Crystals that contain indium: elastic constant C33 and shear modulus

Using UPET at the PET-OMat-S+D3(BJ) level, we obtain the elastic constant C33 and shear modulus for 18 crystals that contain indium. The table below summarizes them.

```
crystal      structure  C33 (GPa)  shear modulus (GPa)
In2AsP            P3m1     116.55                   27
InSbTe2S           R3m      48.44                    7
Sc4InN5         I4/mmm     350.45                  139
GaInSeS          P-6m2      37.01                   16
InBi3Te3Se3        R3m      42.95                   12
In8Te4Se3S        P3m1      39.26                   13
In4Se3S            R3m      32.01                   13
AlGa4InSb6          R3     101.07                   25
GaInN2            P3m1     298.67                   77
In2TeS            P3m1      37.74                   14
Ga2InAs3        P6_3mc     132.45                   30
Sc2AlInN4         R-3m     417.17                  120
AlIn2As2P        I-4m2      88.37                   30
Ga5InBi3As3       P3m1      96.49                   23
InAlSb2          P-4m2      62.61                   22
ScGaInN3          P3m1     364.23                   96
GaInSe2          P-3m1      41.30                   15
ScInN2             R3m     219.27                   46
```

The shear modulus spans a range from 7 GPa for InSbTe2S to 139 GPa for Sc4InN5. The shear modulus and the elastic constant C33 largely move together: where the shear modulus is higher, the elastic constant C33 is usually higher too. Compare GaInSeS with InSbTe2S. The shear modulus of GaInSeS is higher (16 GPa against 7 GPa), while its elastic constant C33 is lower (37.01 GPa against 48.44 GPa).